Calculated band gap and density of crystals of space group P6_3/m

We calculated the band gap and density for 8 crystals of space group P6_3/m using PBEsol in VASP 6.6.1, and the results are gathered in the table.

| crystal | band gap (eV) | density (g/cm³) |
|---|---|---|
| FePb3N3 | 0.000 | 9.3 |
| TlNi3Te3 | 0.000 | 8.6 |
| Ge3Bi2O9 | 2.932 | 6.2 |
| GdCl3 | 2.222 | 4.7 |
| Si3Sb4 | 0.000 | 4.3 |
| Sr3AlN3 | 0.521 | 4.2 |
| LaCl3 | 4.027 | 4.0 |
| ScH3O3 | 4.334 | 3.0 |

Looking down the table, you will see that a lower density mostly comes with a larger band gap, although not in every case. A case that breaks the pattern is Ge3Bi2O9. Its band gap of 2.932 eV is larger than the 0.000 eV of Si3Sb4, and yet its density, at 6.2 g/cm³, is higher than the 4.3 g/cm³ of Si3Sb4.